### Densities of states near the Fermi level of crystals that contain tungsten

Values: densities of states near the Fermi level of 13 crystals that contain tungsten, obtained from r2SCAN calculations run in GPAW 26.7.0. Each structure was first relaxed with PBE. Mean atomic mass comes from the formula, not from the calculations.

```
crystal    structure  DOS within 0.2 eV of the Fermi level (states/eV per atom)  mean atomic mass (u)
TaCo6W         P-6m2                                                       0.39                 89.80
NbVWSi6           P2                                                       0.34                 55.13
HfTaWC3         Imm2                                                       0.33                 96.55
HfWO4           Cmmm                                                       0.73                 71.05
TiTa2W3         P2/m                                                       0.90                160.21
WO2           rutile                                                       0.24                 71.95
TaW             Cmme                                                       0.68                182.39
TiAl2Co2W       Imm2                                                       1.13                 67.26
TaNbWC3         Imm2                                                       0.38                 82.29
AlCuWMo        F-43m                                                       0.49                 92.58
TaW             Cmmm                                                       0.76                182.39
W4Mo            C2/m                                                       0.43                166.26
Ti2VWSi4        Pmm2                                                       0.44                 55.36
```

The density of states near the Fermi level does not follow the mean atomic mass in any clear way here. Averaged over the 3 crystals that contain titanium, the density of states near the Fermi level is 0.82 states/eV per atom, against 0.48 states/eV per atom for the remainder. At the extremes of density of states near the Fermi level stand TiAl2Co2W with 1.13 states/eV per atom and WO2 with 0.24 states/eV per atom. HfWO4 and WO2 have nearly the same mean atomic mass (71.05 u, 71.95 u) but clearly different densities of states near the Fermi level (0.73 states/eV per atom, 0.24 states/eV per atom).